Calculations with TPSS in VASP give the maximum atomic spin moment and density of states near the Fermi level of the 8 crystals that contain nitrogen shown in the table. The crystal structures were relaxed beforehand with PBEsol. The mean atomic mass column is derived from the formula of each crystal, not calculated.

| crystal | structure | mean atomic mass (u) | max. spin moment of an atom (μB) | DOS within 0.2 eV of the Fermi level (states/eV per atom) |
|---|---|---|---|---|
| CoPb2N2 | I4/mmm | 100 | 1.802 | 0.54 |
| FePb2N2 | I4/mmm | 100 | 2.768 | 0.50 |
| Ta2CrN3 | P-6 | 76 | 1.384 | 0.31 |
| Fe3PdN | Pm-3m | 58 | 2.573 | 0.76 |
| Zr2VN3 | Immm | 46 | 1.429 | 0.39 |
| VZn4N4 | P-43m | 41 | 0.898 | 0.32 |
| TiVCN | P3m1 | 31 | 0.354 | 0.77 |
| MnBeN2 | P6_3/mmc | 23 | 1.064 | 0.34 |

Of all entries, FePb2N2 has the largest maximum atomic spin moment (2.768 μB) and TiVCN the smallest (0.354 μB). A larger maximum atomic spin moment mostly goes with a higher mean atomic mass in this table. An exception: Fe3PdN has a larger maximum atomic spin moment than CoPb2N2 (2.573 μB and 1.802 μB), but the mean atomic mass of Fe3PdN, 58 u, is lower than that of CoPb2N2, 100 u. The 3 crystals that contain vanadium have a mean maximum atomic spin moment of 0.894 μB. The others have a mean of 1.918 μB.